The following table contains the Poisson's ratio, minimum optical phonon frequency and mean nearest-neighbour distance of 9 crystals of three elements. These values were obtained by calculation with optB88-vdW, run in CP2K.

| crystal | structure | Poisson's ratio | min. optical phonon at Γ (cm⁻¹) | mean nearest-neighbour distance (Å) |
|---|---|---|---|---|
| Hf3SeS5 | R3 | 0.227 | 46.0 | 2.5538 |
| Si7Ge4Sn3 | Cm | 0.198 | 51.4 | 2.4559 |
| CdPbAs2 | I-42d | 0.321 | 30.8 | 2.7178 |
| GaInS2 | P-6m2 | 0.244 | -37.3 | 2.4690 |
| HfTiS4 | P-3m1 | 0.226 | -59.8 | 2.4946 |
| Si2Ge3Sn | Imm2 | 0.200 | 63.4 | 2.4640 |
| Sn3Se5S | P3m1 | 0.268 | 20.9 | 2.7560 |
| Al3As2P | I-4m2 | 0.246 | 95.9 | 2.4389 |
| AuSnAs | C2 | 0.288 | 46.0 | 2.6044 |

Of the crystals in the table, CdPbAs2 had the highest Poisson's ratio, at 0.321, and Si7Ge4Sn3 the lowest, at 0.198. The table showed a tendency for the Poisson's ratio to be higher in crystals where the mean nearest-neighbour distance was larger. This tendency did not hold for HfTiS4 and Al3As2P. Although HfTiS4 had the larger mean nearest-neighbour distance (2.4946 Å against 2.4389 Å), its Poisson's ratio of 0.226 was lower than the 0.246 of Al3As2P. For the 3 crystals in the table that contain arsenic, the Poisson's ratio averaged 0.285. The remaining crystals averaged 0.227. A negative number in this table denoted an imaginary phonon frequency. Its presence indicated that the crystal was not stable in the structure considered.